### A comparison of change in volume per atom and distance to the site's neighbours among point defects in crystals that contain germanium

For each of 12 point defects in crystals that contain germanium, we calculated the change in volume per atom and distance to the site's neighbours with PBEsol, using Quantum ESPRESSO.

```
crystal    crystal structure                                             defect  change in volume (%)  mean distance to neighbours (Å)
Ca6GeSnO2              Fm-3m                          P-doped, cell of 40 atoms                −0.422                            3.349
GeSn                    P3m1                                             25% Bi                 5.022                            2.823
WSiGe                   Pmmn                                           12.5% Zr                 2.221                            2.705
SiGe                    P3m1                                           4.17% Sb                 1.282                            2.618
SrPd2Ge2              I4/mmm                         Au-doped, cell of 25 atoms                 0.828                            2.573
Ge                   diamond                         In-doped, cell of 32 atoms                 1.518                            2.570
Si5GeSn2                  Cm                                             10% Al                 1.185                            2.490
FeGe                  P6/mmm                                           16.7% Si                −1.279                            2.431
Si3Ge2C                 Imm2  16.7% Ga, +1.6% biaxial strain in the (001) plane                 1.871                            2.226
Si4GeC5                 P3m1                         In-doped, cell of 40 atoms                 1.621                            2.113
RbLaGe2O6             P4/mmm                                            8.33% N                 0.982                            1.926
Sc2SiGeO7                 Cm                                            14.3% N                 2.300                            1.725
```

The change in volume per atom ranges from −1.279 % for FeGe with 16.7% Si to 5.022 % for GeSn with 25% Bi. Knowing the change in volume per atom of a crystal in this set tells us little about its distance to the site's neighbours.